For 7 crystals that contain tungsten, I calculated the elastic constant C11, shear modulus, formation energy and elastic constant C13 with PET-OMat-S, using UPET 0.3.1. The values are collected below.

| crystal | structure | C11 (GPa) | shear modulus (GPa) | formation energy (eV/atom) | C13 (GPa) |
|---|---|---|---|---|---|
| W5Te8 | P-3m1 | 102 | 36.8 | 0.37 | 56 |
| Ni8W | I4/mmm | 368 | 92.8 | -0.07 | 177 |
| HfCrWC3 | P3m1 | 473 | 161.5 | -0.22 | 169 |
| CoNi2WSi8 | P4mm | 243 | 73.2 | -0.26 | 136 |
| ZrW5N6 | P-31m | 567 | 219.9 | -0.46 | 183 |
| Ti2W2CN | I-4m2 | 416 | 79.8 | -0.53 | 136 |
| AlWN2 | P-3m1 | 558 | 198.6 | -0.68 | 150 |

- Of the crystals listed, W5Te8 has the highest formation energy, at 0.37 eV/atom, while AlWN2 has the lowest, at -0.68 eV/atom.
- The formation energy and the elastic constant C11 broadly move in opposite directions. Crystals with a higher formation energy mostly have a lower elastic constant C11.
- Compare Ni8W with CoNi2WSi8. The formation energy is -0.07 eV/atom for Ni8W and -0.26 eV/atom for CoNi2WSi8, so it is higher for Ni8W, yet the elastic constant C11 of Ni8W, 368 GPa, is higher than the 243 GPa of CoNi2WSi8.
- The 3 crystals that contain nitrogen have a mean formation energy of -0.56 eV/atom, against -0.05 eV/atom for the others.